This table gives computed outward shift of the neighbours, maximum shift of a host atom, density of states near the Fermi level and defect formation energy for 9 point defects in crystals that contain selenium. The calculations used rVV10 as implemented in the unnamed plane-wave code.

```
crystal     crystal structure                                             defect  mean outward shift of neighbours (Å)  max. shift of a host atom (Å)  DOS within 0.4 eV of the Fermi level (states/eV per atom)  defect formation energy (eV)
NbW3Se8                  Pmm2   Nb-on-W antisite (site 1 of 3), cell of 24 atoms                                  0.04                          0.076                                                      0.391                        −0.944
PdSe2                    Pa-3                       Pd vacancy, cell of 23 atoms                                  0.01                          0.070                                                      0.592                         0.056
TiPt2SnSe8               P3m1  Sn-on-Pt antisite (site 1 of 2), cell of 36 atoms                                  0.17                          0.185                                                      0.293                         0.080
WSnTeSeS2                P3m1                Te-on-Se antisite, cell of 24 atoms                                  0.21                          0.581                                                      0.313                         0.479
AuSe                     C2/m         Au vacancy (2-fold site), cell of 23 atoms                                  0.55                          0.950                                                      0.226                         0.940
Sn2TeSeS2                  P1  Se-on-Sn antisite (site 3 of 4), cell of 24 atoms                                  0.01                          0.099                                                      0.257                         1.427
TiMoSe2S2                P3m1                Mo-on-Ti antisite, cell of 24 atoms                                 −0.01                          0.033                                                      0.371                         1.663
TaMoSe4                    Cm                       Mo vacancy, cell of 35 atoms                                 −0.16                          0.476                                                      0.470                         3.521
Zr3TiTe7Se               P3m1         Zr vacancy (site 3 of 3), cell of 35 atoms                                  0.23                          0.622                                                      0.555                         4.489
```

The outward shift of the neighbours reaches its maximum of 0.55 Å for the Au vacancy in AuSe. Its minimum, −0.16 Å, belongs to the Mo vacancy in TaMoSe4. Crystals with a larger maximum shift of a host atom tend to have a larger outward shift of the neighbours. The trend is not strict. The Mo vacancy in TaMoSe4 and the Nb-on-W antisite in NbW3Se8 run against this trend. The Mo vacancy in TaMoSe4 has the larger maximum shift of a host atom (0.476 Å against 0.076 Å). Yet its outward shift of the neighbours is smaller (−0.16 Å against 0.04 Å).

Each defect is neutral. Its energy is computed for atoms exchanged with the pure elements.